**Crystals that contain oxygen: calculated band gaps**

The band gaps given below for 13 crystals that contain oxygen were obtained from LDA calculations performed with ABINIT. The structures employed here were taken from earlier relaxations performed with PBE. The mean atomic mass requires no calculation, being determined by the composition of each crystal.

| crystal | structure | mean atomic mass (u) | band gap (eV) |
|---|---|---|---|
| MgAl2O4 | spinel | 20 | 5.07 |
| Li2CoRhO4 | C2/m | 30 | 0.80 |
| ZrSiO4 | Cmmm | 31 | 1.29 |
| Sr2CaTi2O7 | I4mm | 35 | 1.79 |
| SrTiO3 | P4mm | 37 | 1.79 |
| ZrO2 | Pca2_1 | 41 | 3.74 |
| SrPbS2O6 | Pm | 45 | 3.46 |
| SrMoO3 | cubic perovskite | 46 | 0.00 |
| CaZrTiPbO6 | F-43m | 48 | 2.42 |
| ScIn3O6 | R3 | 49 | 1.89 |
| SnO2 | rutile | 50 | 0.60 |
| TiRuBi2O6 | Pmm2 | 66 | 0.00 |
| HfPbO3 | R3m | 87 | 2.93 |

No clear relation between the mean atomic mass and the band gap is apparent in this table.